**Bulk modulus, minimum optical phonon frequency and maximum zone-centre phonon frequency without LO shift for a set of crystals that contain antimony**

This table contains the bulk modulus, minimum optical phonon frequency and maximum zone-centre phonon frequency without LO shift of 14 crystals that contain antimony. All values were obtained from calculations with PBEsol in GPAW 26.7.0.

| crystal | structure | bulk modulus (GPa) | min. optical phonon at Γ (cm⁻¹) | max. phonon at Γ, no LO shift (cm⁻¹) |
|---|---|---|---|---|
| Hg3Sb | Pmmm | 46.9 | 20.18 | 128.9 |
| In3SbP2 | P3m1 | 56.9 | 32.98 | 312.5 |
| CaPb2SbP | P3m1 | 34.0 | 39.47 | 238.8 |
| ZnSiBiSb | I2_12_12_1 | 49.9 | 40.32 | 316.4 |
| Al3BSb2As2 | Amm2 | 66.7 | 41.45 | 498.2 |
| Al2In2Sb3P | Pmm2 | 54.3 | 42.11 | 385.8 |
| Al4SbAs3 | P3m1 | 66.3 | 44.44 | 373.8 |
| AlGa2Sb3 | I-4m2 | 53.5 | 51.95 | 325.9 |
| Al5Sb2As3 | Imm2 | 63.7 | 55.35 | 352.2 |
| Al2SbAs | Pmn2_1 | 62.0 | 58.07 | 360.0 |
| AlIn4SbP4 | I-4 | 65.3 | 61.11 | 398.1 |
| Al4Sb3P | P-43m | 60.5 | 65.83 | 364.5 |
| Ca4SbAsO | I4mm | 54.7 | 88.11 | 387.3 |
| NaSbO3 | P4/mbm | 148.0 | 98.64 | 779.8 |

The bulk modulus and the maximum zone-centre phonon frequency without LO shift tend to increase together: crystals with a higher bulk modulus mostly show a higher maximum zone-centre phonon frequency without LO shift. Al5Sb2As3 departs from this tendency: its bulk modulus is higher than that of Al2In2Sb3P (63.7 GPa against 54.3 GPa), yet its maximum zone-centre phonon frequency without LO shift is lower (352.2 cm⁻¹ against 385.8 cm⁻¹). The bulk modulus ranges from 34.0 GPa for CaPb2SbP to 148.0 GPa for NaSbO3.

These results do not indicate whether all of the crystals can be made. Some of them remain purely theoretical.